## Lattice parameter a, density of states near the Fermi level and formation energy of crystals with the fluorite structure

Listed below are the lattice parameter a, density of states near the Fermi level and formation energy of 9 crystals with the fluorite structure, as calculated with PBE in the unnamed plane-wave code.

| crystal | a (Å) | DOS within 0.2 eV of the Fermi level (states/eV per atom) | formation energy (eV/atom) |
|---|---|---|---|
| TiSi2 | 5.95 | 1.063 | 0.1462 |
| ZrSi2 | 6.30 | 0.934 | 0.2071 |
| RuSi2 | 5.68 | 0.772 | -0.2359 |
| VO2 | 4.75 | 0.687 | -2.0122 |
| MnSi2 | 5.52 | 0.684 | -0.0712 |
| TiH2 | 4.42 | 0.584 | -0.4917 |
| SiGe2 | 6.22 | 0.525 | 0.3897 |
| CoSi2 | 5.36 | 0.351 | -0.4661 |
| NiSi2 | 5.44 | 0.303 | -0.3531 |

Of all crystals here, VO2 comes out with the lowest formation energy, -2.0122 eV/atom. At the other end is SiGe2, with 0.3897 eV/atom. On the whole, a higher formation energy tends to come with a larger lattice parameter a. MnSi2 and RuSi2 go against this tendency. With a formation energy of -0.0712 eV/atom, MnSi2 is above RuSi2 (-0.2359 eV/atom), while the lattice parameter a of MnSi2, 5.52 Å, is smaller than that of RuSi2, 5.68 Å.